## Calculated values of volume per atom, density and formation energy for crystals of space group Cm that contain sulfur

The following table reports calculated volume per atom, density and formation energy for 16 crystals of space group Cm that contain sulfur, obtained with PET-OMat-S in UPET. The column for the mean atomic mass contains values derived from the chemical formulae, not from the calculations.

| crystal | volume per atom (Å³) | density (g/cm³) | mean atomic mass (u) | formation energy (eV/atom) |
|---|---|---|---|---|
| Ti2FeSeS3 | 16.0 | 4.858 | 46.7 | -1.0658 |
| Ti2NiSe2S2 | 17.3 | 5.160 | 53.8 | -1.0318 |
| Zn5SeS4 | 20.8 | 4.255 | 53.4 | -0.7933 |
| PtTeS | 22.4 | 8.749 | 118.2 | -0.2295 |
| MgZn2CdSeS3 | 23.2 | 3.956 | 55.3 | -0.8760 |
| Zn3TeSeS | 24.2 | 4.963 | 72.5 | -0.6392 |
| Zn2TeS | 24.5 | 4.917 | 72.6 | -0.6093 |
| LaScTa2S8 | 24.7 | 4.503 | 66.9 | -1.2463 |
| Ge2TeS | 25.0 | 5.066 | 76.2 | -0.1404 |
| Ge2BiSbS5 | 25.2 | 4.666 | 70.7 | -0.2346 |
| MgCd5S6 | 25.6 | 4.202 | 64.9 | -0.7762 |
| Na2Sb2TeS3 | 26.6 | 4.002 | 64.2 | -0.5868 |
| Ge2As2Te4S | 28.3 | 5.462 | 93.1 | -0.0241 |
| Cd2TeS | 31.0 | 5.153 | 96.1 | -0.5184 |
| Hg2TeS | 31.8 | 7.332 | 140.2 | -0.1153 |
| Ge2Bi2Te3S2 | 32.3 | 5.762 | 112.2 | -0.1240 |

In general, the density increases with the mean atomic mass, so that a higher mean atomic mass mostly goes along with a higher density. This trend is not without exceptions. Ge2BiSbS5 has a higher mean atomic mass than Ti2NiSe2S2 (70.7 u against 53.8 u), yet its density is lower (4.666 g/cm³ against 5.160 g/cm³). The comparison between Ge2BiSbS5 and Ti2NiSe2S2 is settled by the space each atom occupies. With a volume per atom of 25.2 Å³ against 17.3 Å³, the atoms of Ge2BiSbS5 are spread more widely, so that Ge2BiSbS5 is the less dense crystal even though its atoms are heavier, since density is mean atomic mass over volume per atom. A further exception concerns MgCd5S6 and Ti2FeSeS3: MgCd5S6 has the higher mean atomic mass (64.9 u against 46.7 u), yet its density of 4.202 g/cm³ is lower than the 4.858 g/cm³ found for Ti2FeSeS3. MgCd5S6 has the heavier atoms, yet it is less dense than Ti2FeSeS3. The reason is the volume per atom, 25.6 Å³ for MgCd5S6 and 16.0 Å³ for Ti2FeSeS3, which rises by more than the mass does, and density is simply the mean atomic mass divided by this volume. For the 9 crystals that contain tellurium, we obtain a mean density of 5.712 g/cm³, while the rest average 4.514 g/cm³.